Calculated volume per atom and elastic constant C11 of crystals that contain arsenic

The table lists 7 crystals that contain arsenic with their volume per atom and elastic constant C11. All values were calculated with r2SCAN in VASP 6.6.1.

| crystal | volume per atom (Å³) | C11 (GPa) |
|---|---|---|
| NaLaAsI (P4/mmm) | 31.426 | 95.86 |
| GaB2As3 (P3m1) | 16.557 | 218.11 |
| In2CuAsSe2 (I-4m2) | 25.903 | 101.54 |
| Cs2AgAsBr6 (Fm-3m) | 32.944 | 45.29 |
| AlGa2As3 (P3m1) | 22.814 | 145.94 |
| GaInAs2 (R3m) | 25.630 | 112.68 |
| BeSnAs2 (I-42d) | 22.278 | 112.93 |

The largest volume per atom in the table belongs to Cs2AgAsBr6, at 32.944 Å³. The smallest belongs to GaB2As3, at 16.557 Å³. A higher elastic constant C11 tends to go with a smaller volume per atom. The rule does not hold for every pair. Against the trend, the volume per atom of AlGa2As3 is larger than that of BeSnAs2, at 22.814 Å³ against 22.278 Å³. This holds although the elastic constant C11 of AlGa2As3 is higher, at 145.94 GPa against 112.93 GPa. Split the table by whether the crystals contain gallium. The 3 that do have a mean volume per atom of 21.667 Å³. The others average 28.138 Å³. Some crystals in this list exist only on paper. The calculations do not show whether they can be made.